Calculated density of states near the Fermi level and mean nearest-neighbour distance across crystals that contain germanium

CP2K 2026.2 was used to compute the density of states near the Fermi level and mean nearest-neighbour distance of 16 crystals that contain germanium with PBE. The table collects the results. One column needs no calculation. The mean atomic mass comes straight from the formula.

| crystal | structure | DOS within 0.2 eV of the Fermi level (states/eV per atom) | mean nearest-neighbour distance (Å) | mean atomic mass (u) |
|---|---|---|---|---|
| Ge2SnPb2 | R3m | 0.21 | 2.7518 | 135.67 |
| ScTaGe2Pb2 | C2 | 0.46 | 2.8662 | 130.93 |
| PdPtGe | I-4m2 | 0.29 | 2.5618 | 124.71 |
| CoPt3Ge4 | Pm | 0.37 | 2.4595 | 116.84 |
| ScHgGe | half-Heusler | 0.73 | 2.8347 | 106.06 |
| GeSn | F222 | 0.48 | 2.8504 | 95.67 |
| WMoGeC | P3m1 | 0.41 | 2.3146 | 91.11 |
| Ti2Ta2Si3Ge | Pm | 0.48 | 2.6671 | 76.81 |
| SiGe2Sn | R-3m | 0.19 | 2.5299 | 73.01 |
| TiNbGe2 | Cmmm | 0.55 | 2.6321 | 71.51 |
| ZrTiGe2 | P2/m | 0.49 | 2.6805 | 71.09 |
| Ni4SiGe3 | Cm | 0.40 | 2.4144 | 60.09 |
| Ge3C | P2/m | 0.15 | 2.0420 | 57.48 |
| Ge3C | P-4m2 | 0.09 | 2.2019 | 57.48 |
| TiNbGeC | R3m | 0.59 | 2.3119 | 56.35 |
| ScGaGeS4 | I-4m2 | 0.20 | 2.5272 | 45.08 |

- ScTaGe2Pb2 has the largest mean nearest-neighbour distance in the table, at 2.8662 Å. Ge3C (P2/m) has the smallest, at 2.0420 Å.
- The mean nearest-neighbour distance and the mean atomic mass tend to rise together. Where the mean nearest-neighbour distance is larger, the mean atomic mass is usually higher too.
- Not every crystal fits. ZrTiGe2 has a larger mean nearest-neighbour distance than CoPt3Ge4, 2.6805 Å against 2.4595 Å. Yet its mean atomic mass is lower, 71.09 u against 116.84 u.
- By mean nearest-neighbour distance, PdPtGe and SiGe2Sn are almost twins, at 2.5618 Å and 2.5299 Å. By mean atomic mass they are not. It is 124.71 u for PdPtGe and 73.01 u for SiGe2Sn.